# Results for crystals of three elements: degree of spin polarisation near the Fermi level and density of states near the Fermi level

I ran r2SCAN calculations in GPAW for 9 crystals of three elements, and the table gives the resulting degree of spin polarisation near the Fermi level and density of states near the Fermi level. Before these runs, the structures had already been relaxed with PBE. Unlike the other columns, the mean atomic mass came from the formula alone.

```
crystal   structure  mean atomic mass (u)  degree of spin polarisation (%)  DOS within 0.2 eV of the Fermi level (states/eV per atom)
LaCeH6         R-3m                  35.6                            99.59                                                        1.1
Sr2RuO4      I4/mmm                  48.6                            88.16                                                        0.2
Mn3Zn2Al     P4/mmm                  53.8                            50.09                                                        0.5
NiCuIr2       P-6m2                 126.7                            41.31                                                        0.9
ScCo4Si       P-6m2                  51.5                            33.29                                                        0.7
MnCd2Cu      P4/mmm                  85.8                            31.04                                                        0.4
Co6WMo        P-6m2                  79.2                            22.87                                                        0.6
BaV2C2         P4mm                  52.6                            13.05                                                        0.6
Mn3ZnC        Pm-3m                  48.4                             2.96                                                        0.5
```

In this table the degree of spin polarisation near the Fermi level and the mean atomic mass showed no clear relation. The degree of spin polarisation near the Fermi level ranged from 2.96 % for Mn3ZnC up to 99.59 % for LaCeH6.